**Antimony-doped crystals that contain sulfur: substitution energy, change in volume per atom and distance to the site's neighbours**

What follows are the calculated substitution energy, change in volume per atom and distance to the site's neighbours of 9 antimony-doped crystals that contain sulfur. The method was SevenNet-0, and the program was SevenNet.

```json
[
  {"crystal": "Pb7Te2S5", "crystal structure": "C2/m", "defect": "Sb-doped, cell of 28 atoms", "substitution energy (eV)": 0.771, "change in volume (%)": 1.5, "mean distance to neighbours (Å)": 2.999},
  {"crystal": "Cd6Se5S", "crystal structure": "R3", "defect": "Sb-doped, cell of 24 atoms", "substitution energy (eV)": 1.296, "change in volume (%)": 1.5, "mean distance to neighbours (Å)": 2.812},
  {"crystal": "Re3MoTe4S4", "crystal structure": "R3m", "defect": "Sb-doped, cell of 48 atoms", "substitution energy (eV)": 2.501, "change in volume (%)": 2.3, "mean distance to neighbours (Å)": 2.689},
  {"crystal": "SnSeS", "crystal structure": "Imma", "defect": "Sb-doped, cell of 24 atoms", "substitution energy (eV)": 0.680, "change in volume (%)": 0.2, "mean distance to neighbours (Å)": 2.675},
  {"crystal": "InCo3SnS2", "crystal structure": "R-3m", "defect": "Sb-doped, cell of 28 atoms", "substitution energy (eV)": 0.172, "change in volume (%)": -0.3, "mean distance to neighbours (Å)": 2.651},
  {"crystal": "Al4SeC2S", "crystal structure": "I-4", "defect": "Sb-doped, cell of 64 atoms", "substitution energy (eV)": 2.364, "change in volume (%)": 0.3, "mean distance to neighbours (Å)": 2.645},
  {"crystal": "Cu2GeS3", "crystal structure": "Imm2", "defect": "Sb-doped, cell of 30 atoms", "substitution energy (eV)": 1.423, "change in volume (%)": 2.4, "mean distance to neighbours (Å)": 2.559},
  {"crystal": "Zn6SeS5", "crystal structure": "P3m1", "defect": "Sb-doped, cell of 48 atoms", "substitution energy (eV)": 2.586, "change in volume (%)": 1.9, "mean distance to neighbours (Å)": 2.544},
  {"crystal": "BaAg2SnS4", "crystal structure": "I222", "defect": "Sb-doped, cell of 32 atoms", "substitution energy (eV)": 0.838, "change in volume (%)": 0.3, "mean distance to neighbours (Å)": 2.488}
]
```

Look down the table, and a pattern appears. A larger change in volume per atom generally goes with a higher substitution energy. Compare Sb-doped Pb7Te2S5 with Sb-doped Al4SeC2S. The change in volume per atom is 1.5 % for Sb-doped Pb7Te2S5 and 0.3 % for Sb-doped Al4SeC2S. The substitution energy is 0.771 eV for Sb-doped Pb7Te2S5 and 2.364 eV for Sb-doped Al4SeC2S. So Sb-doped Pb7Te2S5 has the larger change in volume per atom but the lower substitution energy. The substitution energy is highest for Sb-doped Zn6SeS5 (2.586 eV) and lowest for Sb-doped InCo3SnS2 (0.172 eV). Among the crystals, 3 contain tin. Their mean substitution energy is 0.563 eV, compared with 1.823 eV for the others.

No defect here is charged. Atoms added or removed are exchanged with the pure elements.